Below are PBEsol values of static permittivity and longitudinal speed of sound for 9 crystals of space group Cm, all calculated with VASP 6.6.1.

| crystal | static relative permittivity | longitudinal speed of sound (km/s) |
|---|---|---|
| RbPTeH2O3 | 6.6 | 3.23 |
| MgCdSeS | 8.4 | 4.30 |
| Mg2ZnAl3Sb3Te3 | 11.3 | 4.15 |
| NaLi2TaSe3S | 4.1 | 2.18 |
| NaPTeH2O3 | 8.1 | 3.42 |
| KPTeH2O3 | 7.3 | 3.44 |
| Mg3ZnCd2Te6 | 9.7 | 3.50 |
| Cs2RbKS6 | 7.5 | 2.92 |
| Y2SiGeO7 | 10.1 | 6.81 |

Of all entries, Y2SiGeO7 has the highest longitudinal speed of sound, at 6.81 km/s, and NaLi2TaSe3S the lowest longitudinal speed of sound, at 2.18 km/s. A higher static permittivity mostly goes with a higher longitudinal speed of sound, though not in every case. The trend does not hold for Mg2ZnAl3Sb3Te3 and MgCdSeS, among others: Mg2ZnAl3Sb3Te3 has the higher static permittivity of the two (11.3 against 8.4) but a lower longitudinal speed of sound (4.15 km/s against 4.30 km/s). Here the longitudinal speed of sound does not rise or fall monotonically along the group: NaPTeH2O3 3.42 km/s, KPTeH2O3 3.44 km/s, RbPTeH2O3 3.23 km/s.